### Crystals that contain sulfur: band gap, density and formation energy

The table below lists the band gap, density and formation energy of 10 crystals that contain sulfur, all calculated with r2SCAN in VASP 6.6.1.

```
crystal	structure	band gap (eV)	density (g/cm³)	formation energy (eV/atom)
Cu3S4	Fd-3m	0.0	4.6	-0.1002
Cd2SeS	C2	1.2	5.1	-0.7696
HfSi3S8	C2/m	0.7	3.9	-0.6650
HfTiS4	P2_1/m	0.9	5.2	-1.5509
PdPtS4	Pca2_1	0.0	7.0	-0.1915
Mg3CdSeS3	R3m	2.9	3.1	-1.3966
TaTl3S4	I-43m	2.9	6.6	-0.8223
W2MoS9	P-3m1	0.0	4.1	-0.0457
Sn4TeSeS2	P2/m	0.0	5.8	-0.3553
AlInS3	R-3	2.0	4.0	-0.9742
```

Crystals with a larger band gap mostly have a lower formation energy, though not in every case. This does not hold for TaTl3S4 and HfTiS4, though: the band gap of TaTl3S4 is larger (2.9 eV compared with 0.9 eV), yet its formation energy is higher than that of HfTiS4 (-0.8223 eV/atom compared with -1.5509 eV/atom). Of all the crystals here, HfTiS4 has the lowest formation energy, -1.5509 eV/atom, and W2MoS9 the highest, -0.0457 eV/atom.